Data on crystals of space group P4/mmm that contain fluorine: shear modulus, band gap and entropy at 298 K

The table lists the shear modulus, band gap and entropy at 298 K of 9 crystals of space group P4/mmm that contain fluorine, calculated with PBEsol in Quantum ESPRESSO.

```
crystal  shear modulus (GPa)  band gap (eV)  entropy at 298 K (J/(K·mol of atoms))
RbKF2                     16           5.67                                     38
BaSrF4                    29           6.48                                     30
Na2HF                     25           3.45                                     23
SrCaF4                    37           6.87                                     26
CaCdF4                    36           4.09                                     26
CsRbF2                    12           5.18                                     45
K2HF                      15           3.92                                     29
Cs2HF                      9           2.30                                     42
CaPbF4                    31           4.33                                     30
```

The entropy at 298 K is highest for CsRbF2 (45 J/(K·mol of atoms)) and lowest for Na2HF (23 J/(K·mol of atoms)). Crystals with a higher entropy at 298 K mostly have a lower shear modulus. CaPbF4 and Na2HF go against this tendency. The entropy at 298 K of CaPbF4 is higher (30 J/(K·mol of atoms) against 23 J/(K·mol of atoms)), yet its shear modulus is higher: 31 GPa against 25 GPa. Averaged over the 3 crystals that contain calcium, the entropy at 298 K is 27 J/(K·mol of atoms). For the rest it is 34 J/(K·mol of atoms).